So far, 13 crystals of space group Pmm2 have been calculated with vdW-DF-C09 in SIESTA, and their density, density of states near the Fermi level and mean nearest-neighbour distance are listed in the table. Only the mean atomic mass does not come from the calculations, since it follows directly from the formula.

| crystal | density (g/cm³) | DOS within 0.2 eV of the Fermi level (states/eV per atom) | mean atomic mass (u) | mean nearest-neighbour distance (Å) |
|---|---|---|---|---|
| AlBSbN | 4.474 | 0.24 | 43.4 | 1.784 |
| Cu3Au3Sn2 | 12.724 | 0.27 | 127.4 | 2.734 |
| LuYGa2In4 | 8.124 | 0.40 | 107.8 | 3.098 |
| HfAg5Sn2 | 10.466 | 0.43 | 119.4 | 2.932 |
| TiAlCu6 | 7.762 | 0.45 | 57.0 | 2.522 |
| TiAlAg6 | 9.123 | 0.50 | 90.3 | 2.801 |
| NbAg5Sn2 | 9.753 | 0.54 | 108.7 | 2.877 |
| TiAlNi6 | 7.901 | 0.86 | 53.4 | 2.477 |
| PtRh2Mo | 14.387 | 1.05 | 124.2 | 2.679 |
| Nb3AlCuMo3 | 8.701 | 1.09 | 82.1 | 2.563 |
| Co2NiAg | 9.716 | 1.19 | 71.1 | 2.475 |
| Nb3AlRhMo3 | 9.070 | 1.21 | 87.1 | 2.583 |
| Nb3AlNiMo3 | 8.716 | 1.24 | 81.5 | 2.549 |

The largest mean nearest-neighbour distance in the table belongs to LuYGa2In4, at 3.098 Å, and the smallest to AlBSbN, at 1.784 Å. As a rule, a higher mean atomic mass goes along with a larger mean nearest-neighbour distance in this table. Against this trend, Cu3Au3Sn2 has a higher mean atomic mass than LuYGa2In4 (127.4 u and 107.8 u), but its mean nearest-neighbour distance of 2.734 Å is smaller than the 3.098 Å of LuYGa2In4. Calculations of this kind do not show whether all of these crystals can be made, and some exist only on paper.